## Exercise: comparing bulk modulus and Debye temperature across crystals that contain cobalt

Here are 8 crystals that contain cobalt together with their bulk modulus and Debye temperature. These values are calculated, not measured: the method is MACE-MPA-0, and the program is MACE 0.3.16. Note the difference in kind here: the mean atomic mass comes from the formula alone, not from the calculations.

```
crystal    structure  mean atomic mass (u)  bulk modulus (GPa)  elastic Debye temperature (K)
Co2NiPtB4         Pm                    52                 279                            430
FeCoB2            Cc                    34                 260                            758
Co2Ir         I4/mmm                   103                 254                            450
CoRuMo2       P4/mmm                    88                 253                            424
CoNi3Pd2        Amm2                    75                 189                            418
TiCo2SnO6         R3                    38                 164                            484
Ti2CoMo       P4/mmm                    63                 160                            329
TiTaCo          P3m1                    96                 150                            232
```

If we sort by Debye temperature, FeCoB2 comes out on top with 758 K and TiTaCo ends up last with 232 K. Comparing the columns, crystals with a higher Debye temperature mostly have a higher bulk modulus as well. A departure from this is found for TiCo2SnO6 and Co2NiPtB4. Although the Debye temperature of TiCo2SnO6 is higher (484 K versus 430 K), its bulk modulus is lower (164 GPa versus 279 GPa). CoRuMo2 and CoNi3Pd2 have almost equal Debye temperature, 424 K and 418 K. Their bulk modulus, however, is quite different, 253 GPa for CoRuMo2 and 189 GPa for CoNi3Pd2. Splitting the table helps here. The 3 crystals that contain titanium average 348 K in Debye temperature, while the rest average 496 K.